How films with (001) faces that contain sulfur compare in ionisation energy and band gap

Using HSE06 as implemented in VASP, we computed the ionisation energy and band gap of 7 films with (001) faces that contain sulfur, and the table shows them side by side. The atomic positions and cell shapes were taken from PBEsol relaxations done beforehand.

| crystal | crystal structure | film | ionisation energy (eV) | band gap (eV) |
|---|---|---|---|---|
| Ti3S2O4(001) | – | 7 Å, S at the surface | 7.5 | 2.06 |
| Hf3S2O4(001) | – | 8 Å, S at the surface | 7.3 | 2.64 |
| Zr3S2O4(001) | – | 8 Å, S at the surface | 7.3 | 2.45 |
| InS(001) | Pnnm | 3.9 Å | 5.9 | 2.21 |
| CdS(001) | rock salt | 5.4 Å | 5.8 | 1.90 |
| PtSnS(001) | P2_13 | 9.2 Å | 5.5 | 1.13 |
| Pb3SeS2(001) | Immm | 12.7 Å | 4.8 | 1.50 |

The largest band gap in the table belongs to Hf3S2O4(001), at 2.64 eV, and the smallest band gap to PtSnS(001), at 1.13 eV. Crystals with a larger band gap tend to have a higher ionisation energy as well. Hf3S2O4(001) and Ti3S2O4(001) do not fit the pattern. The band gap of Hf3S2O4(001), 2.64 eV, is larger than that of Ti3S2O4(001), 2.06 eV, but its ionisation energy is lower: 7.3 eV versus 7.5 eV.